### Table of mean nearest-neighbour distance, maximum zone-centre phonon frequency without LO shift, density and minimum optical phonon frequency for crystals of space group I4/mcm

The table lists the mean nearest-neighbour distance, maximum zone-centre phonon frequency without LO shift, density and minimum optical phonon frequency of 11 crystals of space group I4/mcm, calculated with PET-OMat-S in UPET 0.3.1.

| crystal | mean nearest-neighbour distance (Å) | max. phonon at Γ, no LO shift (cm⁻¹) | density (g/cm³) | min. optical phonon at Γ (cm⁻¹) |
|---|---|---|---|---|
| MnZnO3 | 1.9530 | 795 | 5.6 | -289 |
| MgHg2N2 | 2.3186 | 624 | 8.5 | -174 |
| AgAuI2 | 2.9945 | 169 | 8.1 | -92 |
| Co2Rh | 2.3131 | 328 | 9.2 | -61 |
| MgPbSe2 | 2.7966 | 277 | 6.4 | -44 |
| ZnPbSe2 | 2.7128 | 209 | 7.4 | -44 |
| Co2Cu | 2.2447 | 398 | 8.5 | -43 |
| Th2Pd | 3.0701 | 142 | 11.8 | 37 |
| Co2Ni | 2.2698 | 407 | 8.5 | 54 |
| Hf2Ni | 2.6814 | 224 | 12.9 | 70 |
| CoMo2 | 2.4900 | 341 | 9.9 | 151 |

Of all entries, CoMo2 has the highest minimum optical phonon frequency, at 151 cm⁻¹, and MnZnO3 the lowest minimum optical phonon frequency, at -289 cm⁻¹. The density is usually higher where the minimum optical phonon frequency is higher. MgPbSe2 runs against this trend: its minimum optical phonon frequency is higher than that of MgHg2N2 (-44 cm⁻¹ against -174 cm⁻¹), yet its density is lower (6.4 g/cm³ against 8.5 g/cm³).

A negative frequency in the table marks an imaginary phonon mode. Where one appears, the structure is not stable in this form.